### Elastic constant C44, volume per atom and elastic constant C13 across crystals that contain silicon

PET-OMAD-S calculations in UPET gave the elastic constant C44, volume per atom and elastic constant C13 listed here for 17 crystals that contain silicon.

| crystal | structure | C44 (GPa) | volume per atom (Å³) | C13 (GPa) |
|---|---|---|---|---|
| SnSiO4 | I-4 | 21 | 17.8 | 15.8 |
| AlAgSiTe4 | I-4 | 27 | 29.6 | 25.6 |
| Si2Sn3Pb3 | P3m1 | 13 | 32.9 | 26.5 |
| SiSn2Pb | P3m1 | 14 | 32.1 | 26.9 |
| Si3Sb4 | P6_3/m | 16 | 31.2 | 30.8 |
| SiGe7 | P3m1 | 37 | 22.4 | 32.5 |
| Si3Ge3SnC | P3m1 | 43 | 19.8 | 39.8 |
| SiSn2 | I4_1/amd | 15 | 22.9 | 42.6 |
| Si9Ge | I-4m2 | 61 | 20.3 | 61.8 |
| Si2GeSnC2 | P3m1 | 59 | 15.3 | 66.8 |
| Si4Ge2SnC3 | P3m1 | 59 | 15.2 | 69.8 |
| Hf4Ta5MoSi6 | P3 | 59 | 16.4 | 79.6 |
| Hf2ZnCuSi4 | P-4m2 | 104 | 15.1 | 83.8 |
| HfV2SiC4 | P3m1 | 77 | 11.9 | 112.5 |
| TiNbSiC | R3m | 41 | 13.3 | 120.6 |
| VSiC2 | P6_3mc | 71 | 10.9 | 121.3 |
| MoSiN2 | R-3m | 213 | 8.8 | 138.4 |

MoSiN2 has the highest elastic constant C13 in the table, 138.4 GPa, and SnSiO4 the lowest elastic constant C13, 15.8 GPa. In most cases, a crystal with a larger volume per atom has a lower elastic constant C13. Compare Si3Sb4 and SnSiO4: the volume per atom of Si3Sb4 is larger (31.2 Å³ against 17.8 Å³), but its elastic constant C13 is higher (30.8 GPa against 15.8 GPa). Mean elastic constant C13: 41.2 GPa for the 7 crystals that contain tin, 80.7 GPa for the others.